Crystals that contain barium, computed mean nearest-neighbour distance, band gap and formation energy

For 10 crystals that contain barium, mean nearest-neighbour distance, band gap and formation energy were calculated with PW91, using VASP. The results are tabulated below. Mean atomic mass is not a calculated result. It follows from the formula.

| crystal | mean nearest-neighbour distance (Å) | band gap (eV) | mean atomic mass (u) | formation energy (eV/atom) |
|---|---|---|---|---|
| BaGeCO (P3m1) | 2.11 | 0.367 | 59 | -0.609 |
| BaCaRu2O6 (Fm-3m) | 2.15 | 0.000 | 48 | -1.801 |
| Ba2LaRuO6 (R-3) | 2.18 | 0.170 | 61 | -2.463 |
| Ba2NbRuO6 (Fm-3m) | 2.19 | 0.000 | 56 | -2.541 |
| Ba2TiSiO6 (Fm-3m) | 2.07 | 2.232 | 45 | -2.952 |
| Ba3SrTa2O9 (P-3m1) | 2.19 | 3.453 | 67 | -3.097 |
| Ba2ScNbO6 (P4/mmm) | 2.20 | 0.398 | 51 | -3.108 |
| BaTiO3 (P4mm) | 2.09 | 1.778 | 47 | -3.208 |
| BaTiO3 (Amm2) | 2.07 | 2.236 | 47 | -3.209 |
| Ba2ZrHfO6 (Fm-3m) | 2.28 | 3.303 | 64 | -3.429 |

Compare Ba3SrTa2O9 and Ba2ScNbO6: formation energy nearly equal at -3.097 eV/atom and -3.108 eV/atom, band gap well apart at 3.453 eV and 0.398 eV. The table shows band gap falling as formation energy rises. Crystals with a higher formation energy mostly have a smaller band gap. Compare BaGeCO and Ba2NbRuO6: formation energy is -0.609 eV/atom and -2.541 eV/atom, band gap is 0.367 eV and 0.000 eV. So BaGeCO has the higher formation energy but the larger band gap. The same break in the trend shows for Ba2TiSiO6 and Ba2ScNbO6. The formation energy of Ba2TiSiO6 is higher, -2.952 eV/atom against -3.108 eV/atom, while its band gap (2.232 eV) is larger than that of Ba2ScNbO6 (0.398 eV). Mean band gap: 0.057 eV for the 3 crystals that contain ruthenium, 1.967 eV for the rest.